# Calculated distance to the site's neighbours and change in volume per atom for point defects in crystals that contain aluminium

For 14 point defects in crystals that contain aluminium, the distance to the site's neighbours and change in volume per atom given below were calculated with SevenNet-0 using SevenNet 0.13.0.

```
crystal      crystal structure                                                              defect  mean distance to neighbours (Å)  change in volume (%)
PrYAl4                   F-43m                                                              25% Ge                           2.8311                 −1.51
AlSb               zinc blende                                          Cd-doped, cell of 54 atoms                           2.8162                  0.53
AlB5Sb6                   P3m1                                          Sn-doped, cell of 48 atoms                           2.7321                  2.70
AlCu                       P-1                                                              10% Ag                           2.6597                  3.06
Al5Ni2                  I4/mmm                                                               4% Zn                           2.5586                 −0.09
AlIn2P3                   P3m1                                           S-doped, cell of 24 atoms                           2.5452                 −0.38
Al5SbAs3P                  R3m                                          Se-doped, cell of 40 atoms                           2.5201                 −0.19
Al2B3As5                    C2                                                            16.7% Ge                           2.4769                  5.46
Al4Ga4As5P3                 Pm                                          Si-doped, cell of 32 atoms                           2.4122                 −0.53
La2Al7Cu                  P4mm                                          Fe-doped, cell of 40 atoms                           2.3504                 −0.34
ScAlIn2N4                 P2/m   Cd-doped, −1% biaxial strain in the (001) plane, cell of 32 atoms                           2.3498                  0.16
Al2O3                     R-3c                                          Zn-doped, cell of 40 atoms                           2.0946                  1.54
Al2PN                     C222  O-doped, +0.8% biaxial strain in the (110) plane, cell of 32 atoms                           2.0938                 −2.36
NbAlO4                    Cmmm                                           N-doped, cell of 24 atoms                           1.9763                  0.77
```

The change in volume per atom ranges from −2.36 % for O-doped Al2PN to 5.46 % for Al2B3As5 with 16.7% Ge. No clear link between distance to the site's neighbours and change in volume per atom can be seen in these values.

Of the crystals listed, 4 contain phosphorus. Their mean change in volume per atom is −0.86 %, compared with 1.23 % for the others. Zn-doped Al2O3 and O-doped Al2PN show that a similar distance to the site's neighbours need not mean a similar change in volume per atom. The distances to the site's neighbours are 2.0946 Å and 2.0938 Å, the changes in volume per atom 1.54 % and −2.36 %.